Crystals of space group P6/mmm that contain silicon: lattice parameter a and formation energy

MACE calculations at the MACE-MPA-0 level gave the lattice parameter a and formation energy of the 14 crystals of space group P6/mmm that contain silicon listed here. Mean atomic mass comes from the formula, not from the calculations.

| crystal | a (Å) | mean atomic mass (u) | formation energy (eV/atom) |
|---|---|---|---|
| BaHfIr6Si4 | 5.5723 | 131.79 | -0.5717 |
| BaZrIr6Si4 | 5.5992 | 124.52 | -0.6179 |
| BaTiIr6Si4 | 5.5945 | 120.90 | -0.4672 |
| CaZrIr6Si4 | 5.5309 | 116.41 | -0.7192 |
| ZrPt6Si6 | 5.4575 | 110.02 | -0.4280 |
| SmRu3Si2 | 5.7076 | 84.96 | -0.6626 |
| TaSi2 | 4.4519 | 79.04 | 0.0317 |
| CaZrRh6Si4 | 5.5456 | 71.76 | -0.8621 |
| Ru6MoSi6 | 5.3273 | 66.99 | -0.1930 |
| BaSi2 | 4.2286 | 64.50 | -0.3236 |
| HfCo6Si6 | 4.8922 | 53.89 | -0.5612 |
| NbSi2 | 4.4280 | 49.69 | -0.0561 |
| CoSi | 4.8403 | 43.51 | -0.4144 |
| FeSi | 4.8681 | 41.97 | -0.2862 |

- The highest formation energy belongs to TaSi2, the lowest to CaZrRh6Si4.
- Where the lattice parameter a is larger, the formation energy is mostly lower.
- BaZrIr6Si4 runs against this: its lattice parameter a is larger than that of CaZrRh6Si4 (5.5992 Å against 5.5456 Å), but its formation energy is higher (-0.6179 eV/atom against -0.8621 eV/atom).
- Mean formation energy: -0.6568 eV/atom for the 4 crystals that contain zirconium, -0.3504 eV/atom for the rest.
- BaTiIr6Si4 and CaZrRh6Si4 have nearly the same lattice parameter a (5.5945 Å and 5.5456 Å) but clearly different formation energy: -0.4672 eV/atom against -0.8621 eV/atom.